### Calculated formation energy, minimum optical phonon frequency, maximum zone-centre phonon frequency without LO shift and lattice parameter a: crystals of space group P2_13

This table covers 10 crystals of space group P2_13. For each crystal it gives formation energy, minimum optical phonon frequency, maximum zone-centre phonon frequency without LO shift and lattice parameter a, as calculated with MACE-MPA-0 in MACE.

```
crystal	formation energy (eV/atom)	min. optical phonon at Γ (cm⁻¹)	max. phonon at Γ, no LO shift (cm⁻¹)	a (Å)
FeSi	-0.51	181	382	4.4132
CoSi	-0.61	176	413	4.4124
MnSi	-0.51	173	400	4.5488
NiSi	-0.46	138	359	4.4749
AlCo	-0.44	134	360	4.5886
CoGe	-0.21	128	277	4.6282
RuSi	-0.65	120	418	4.7219
NiSnSe	-0.32	75	219	6.0989
PdSnSe	-0.48	65	171	6.4023
NbPdSe	-0.17	51	198	6.0919
```

Where the maximum zone-centre phonon frequency without LO shift is higher, the formation energy is usually lower. One exception is CoGe. Its maximum zone-centre phonon frequency without LO shift of 277 cm⁻¹ exceeds the 171 cm⁻¹ of PdSnSe. Its formation energy, −0.21 eV/atom, is nevertheless higher than the −0.48 eV/atom of PdSnSe.

Split the table by whether the crystals contain selenium. The 3 that do have a mean maximum zone-centre phonon frequency without LO shift of 196 cm⁻¹. The others have a mean of 373 cm⁻¹. Of the crystals in the table, RuSi has the highest maximum zone-centre phonon frequency without LO shift, at 418 cm⁻¹. The lowest maximum zone-centre phonon frequency without LO shift belongs to PdSnSe, at 171 cm⁻¹.